### Computed maximum gap near the Fermi level, change in volume per atom and distance to the site's neighbours for indium-doped crystals

I ran r2SCAN calculations in the unnamed plane-wave code for 9 indium-doped crystals, and the table below gives the maximum gap near the Fermi level, change in volume per atom and distance to the site's neighbours that came out of them.

| crystal | crystal structure | defect | max. gap near the Fermi level (eV) | change in volume (%) | mean distance to neighbours (Å) |
|---|---|---|---|---|---|
| Ge2SnTe2Se | Cm | In-doped, cell of 24 atoms | 0.33 | -0.61 | 3.103 |
| Y2Si2O7 | C2/m | In-doped, cell of 44 atoms | 4.96 | -1.13 | 2.186 |
| GaSb | zinc blende | In-doped, cell of 32 atoms | 0.36 | 1.29 | 2.794 |
| Sc4C3 | I-43d | In-doped, cell of 28 atoms | 0.63 | 0.64 | 2.281 |
| LaLuF6 | P2/m | In-doped, cell of 32 atoms | 6.10 | -3.20 | 2.306 |
| Zn3Ga2Se6 | R3 | In-doped, cell of 33 atoms | 1.50 | 2.57 | 2.708 |
| ZnSiP2 | I-42d | In-doped, cell of 32 atoms | 1.54 | 2.19 | 2.495 |
| ZnGeAs2 | I-42d | In-doped, cell of 40 atoms | 0.57 | 1.02 | 2.595 |
| BeCdGe2As4 | I-4 | In-doped, cell of 40 atoms | 0.60 | 0.92 | 2.612 |

No crystal in the table has a distance to the site's neighbours above that of In-doped Ge2SnTe2Se, which is 3.103 Å, or below that of In-doped Y2Si2O7, which is 2.186 Å. The maximum gap near the Fermi level tends to move opposite to the distance to the site's neighbours, in the sense that crystals whose distance to the site's neighbours is larger mostly have a smaller maximum gap near the Fermi level. In-doped Zn3Ga2Se6 and In-doped ZnGeAs2 go against the trend. With a distance to the site's neighbours of 2.708 Å, In-doped Zn3Ga2Se6 lies above In-doped ZnGeAs2 at 2.595 Å, while its maximum gap near the Fermi level is larger, at 1.50 eV against 0.57 eV. The same happens with In-doped ZnSiP2 and In-doped Sc4C3. At 2.495 Å, In-doped ZnSiP2 has a larger distance to the site's neighbours than In-doped Sc4C3 (2.281 Å), but its maximum gap near the Fermi level (1.54 eV) is still larger than that of In-doped Sc4C3 (0.63 eV). With a distance to the site's neighbours of 2.281 Å, In-doped Sc4C3 is almost level with In-doped LaLuF6 at 2.306 Å, but the maximum gap near the Fermi level is 0.63 eV for In-doped Sc4C3 and 6.10 eV for In-doped LaLuF6.